# Crystals of three elements: minimum optical phonon frequency, maximum zone-centre phonon frequency without LO shift and volume per atom

For 16 crystals of three elements, minimum optical phonon frequency, maximum zone-centre phonon frequency without LO shift and volume per atom were calculated with PBE using CP2K 2026.2. The results are listed below.

| crystal | structure | min. optical phonon at Γ (cm⁻¹) | max. phonon at Γ, no LO shift (cm⁻¹) | volume per atom (Å³) |
|---|---|---|---|---|
| Ba2SeI2 | Ibam | -29.7 | 162.74 | 49.3 |
| CuAuSn2 | P-6m2 | 44.3 | 208.21 | 22.0 |
| LiInAg2 | Heusler | 84.7 | 279.80 | 18.4 |
| TiPtSi | half-Heusler | 250.7 | 288.39 | 17.1 |
| LiInTe2 | R3m | 31.3 | 342.56 | 33.8 |
| ZrHfS4 | P-4m2 | -65.4 | 371.57 | 20.7 |
| PtIrSi2 | Pmm2 | 95.0 | 375.06 | 14.4 |
| NbAg3S4 | P-43m | 46.0 | 377.64 | 28.6 |
| TaVSi2 | Pmmm | -117.3 | 411.03 | 14.4 |
| ZrTiN2 | P4/mmm | 216.4 | 550.07 | 11.1 |
| ScNbC2 | P4/mmm | 181.5 | 604.14 | 11.6 |
| TaNbO4 | Cmmm | 102.7 | 611.54 | 12.0 |
| InCuO2 | R-3m | 118.4 | 622.72 | 14.5 |
| ZrNbO4 | P-4m2 | -53.4 | 629.54 | 11.2 |
| MoSiC2 | P-4m2 | 204.7 | 695.88 | 11.9 |
| HfSi4C5 | I-4m2 | 102.8 | 859.05 | 11.5 |

In most pairs of crystals, the one with the larger volume per atom has the lower maximum zone-centre phonon frequency without LO shift. NbAg3S4 and TiPtSi run against this tendency. NbAg3S4 has the larger volume per atom, 28.6 Å³ against 17.1 Å³, yet its maximum zone-centre phonon frequency without LO shift is higher: 377.64 cm⁻¹ against 288.39 cm⁻¹. Another exception: MoSiC2 has a larger volume per atom than ZrTiN2 (11.9 Å³ versus 11.1 Å³), while its maximum zone-centre phonon frequency without LO shift is higher (695.88 cm⁻¹ versus 550.07 cm⁻¹). Volume per atom is largest for Ba2SeI2 (49.3 Å³) and smallest for ZrTiN2 (11.1 Å³). A negative value in the phonon column marks an imaginary frequency. This means the structure does not hold in this form.